### Poisson's ratio, minimum direct gap and elastic constant C44 of crystals of space group P6_3mc

Here we turn to 11 crystals of space group P6_3mc, whose Poisson's ratio, minimum direct gap and elastic constant C44 were calculated with PBE+D3(BJ). All calculations were made in VASP, and the table below sets out the results.

```
crystal,Poisson's ratio,minimum direct gap (eV),C44 (GPa)
MoSeS,0.20,1.59,22.41
In2SeS,0.28,0.57,8.77
SnS2,0.23,1.43,11.43
MoTeSe,0.19,1.30,26.97
HfO2,0.21,4.79,18.65
GaInS2,0.25,1.00,10.02
YTeCl,0.27,2.02,17.66
WTeS,0.18,1.47,28.61
GaInSe2,0.26,0.40,8.96
NaCdP,0.27,0.24,7.97
Ga2TeSe,0.25,0.34,9.13
```

On the whole, the elastic constant C44 is higher where the minimum direct gap is larger. This is a tendency, not a strict law. One departure from the rule is found in HfO2, whose minimum direct gap of 4.79 eV is larger than the 1.47 eV of WTeS, while its elastic constant C44 of 18.65 GPa is lower than the 28.61 GPa of WTeS. The minimum direct gap spans a range from 0.24 eV for NaCdP up to 4.79 eV for HfO2. If we separate the 3 crystals that contain gallium from the rest, the mean minimum direct gap is 0.58 eV in the first group and 1.68 eV in the second.